**Values of density of states near the Fermi level and maximum shift of a host atom in point defects in crystals that contain nitrogen**

The table below lists the density of states near the Fermi level and maximum shift of a host atom of 10 point defects in crystals that contain nitrogen, all calculated with PBEsol in VASP.

| crystal | crystal structure | defect | DOS within 0.4 eV of the Fermi level (states/eV per atom) | max. shift of a host atom (Å) |
|---|---|---|---|---|
| Al3InPN3 | Cm | N vacancy (site 2 of 3), cell of 23 atoms | 0.148 | 1.3 |
| Ga2PN | P3m1 | N vacancy, cell of 35 atoms | 0.154 | 0.8 |
| Hf4C3N | Pm-3m | O interstitial, cell of 33 atoms | 0.177 | 0.3 |
| LiTa2InN4 | I-4m2 | Li-on-In antisite, cell of 32 atoms | 0.233 | 0.2 |
| Zr2HfTiN4 | Pmm2 | N vacancy (site 3 of 4), cell of 31 atoms | 0.368 | 0.1 |
| ZrTi3N4 | Pm-3m | Zr-on-Ti antisite, cell of 32 atoms | 0.389 | 0.1 |
| HfTi3N4 | Pm-3m | Ti-on-Hf antisite, cell of 32 atoms | 0.402 | 0.0 |
| HfTi3CN | Amm2 | C-on-N antisite, cell of 24 atoms | 0.584 | 0.0 |
| RuMoN2 | P6_3/mmc | Ru vacancy, cell of 31 atoms | 0.620 | 0.1 |
| Ti2Mo2CN | I-4m2 | N vacancy, cell of 29 atoms | 0.710 | 0.1 |

As a rule, though not a strict one, the density of states near the Fermi level decreases as the maximum shift of a host atom increases. The N vacancy in Ti2Mo2CN and the Ti-on-Hf antisite in HfTi3N4 run against this pattern. The N vacancy in Ti2Mo2CN has the larger maximum shift of a host atom (0.1 Å vs. 0.0 Å), and still its density of states near the Fermi level, 0.710 states/eV per atom, is higher than the 0.402 states/eV per atom found for the Ti-on-Hf antisite in HfTi3N4. Splitting the table, we find a mean density of states near the Fermi level of 0.491 states/eV per atom for the 5 crystals that contain titanium and of 0.266 states/eV per atom for all others.